Here we consider 17 films with (100) faces and report their surface energy, ionisation energy, electron affinity and minimum direct gap, which were calculated at the PBE level with the unnamed plane-wave code.

```
crystal          crystal structure    film  surface energy (J/m²)  ionisation energy (eV)  electron affinity (eV)  minimum direct gap (eV)
SrClF(100)                  P4/nmm  10.4 Å                   0.44                    6.59                   1.442                      5.2
Al2O3(100)                    C2/m  11.6 Å                   0.61                    6.93                   2.611                      4.4
HfO2(100)                 P4_2/nmc  10.8 Å                   0.92                    5.86                   2.008                      3.9
SrZrTiPbO6(100)                I-4   5.7 Å                   0.65                    4.96                   1.717                      3.3
LaHS(100)                   P4/nmm   4.1 Å                   0.71                    5.31                   2.830                      2.8
Sr2TiSnO6(100)                I4/m   8.5 Å                   0.95                    6.08                   3.679                      2.5
ZrSO(100)                   P4/nmm   3.6 Å                   0.30                    6.41                   4.364                      2.2
Mg5TeSe3S(100)                Imm2   6.4 Å                   0.44                    5.35                   3.348                      2.0
Sc3Al2N5(100)                 C2/m  10.4 Å                   1.77                    4.48                   3.413                      1.3
AlGaTeO6(100)              P-42_1m   6.9 Å                   1.10                    7.74                   6.560                      1.2
ZnHg2TeS2(100)                Imm2   8.6 Å                   0.15                    5.56                   4.413                      1.1
La4Se3N2(100)                 Pnnm  10.8 Å                   0.81                    4.31                   3.447                      1.0
La4S3N2(100)                  Pnnm  13.6 Å                   1.00                    2.96                   2.502                      0.9
GaIn2As2N(100)                Imm2   7.8 Å                   0.26                    4.91                   4.184                      0.7
Y2ScInN4(100)               I4/mmm   4.8 Å                   0.83                    3.27                   2.826                      0.4
ZnSnN2(100)                 Pca2_1   8.9 Å                   1.10                    5.00                   4.841                      0.4
GaIn4Sb5(100)                I-4m2   7.0 Å                   0.40                    4.56                   4.307                      0.3
```

There is no evident connection here between the ionisation energy and the surface energy. Although the ionisation energy of Sc3Al2N5(100) (4.48 eV) is close to that of GaIn4Sb5(100) (4.56 eV), the surface energy is quite different: 1.77 J/m² for Sc3Al2N5(100) against 0.40 J/m² for GaIn4Sb5(100). At one end of the range stands Sc3Al2N5(100), with a surface energy of 1.77 J/m², and at the other ZnHg2TeS2(100), with 0.15 J/m².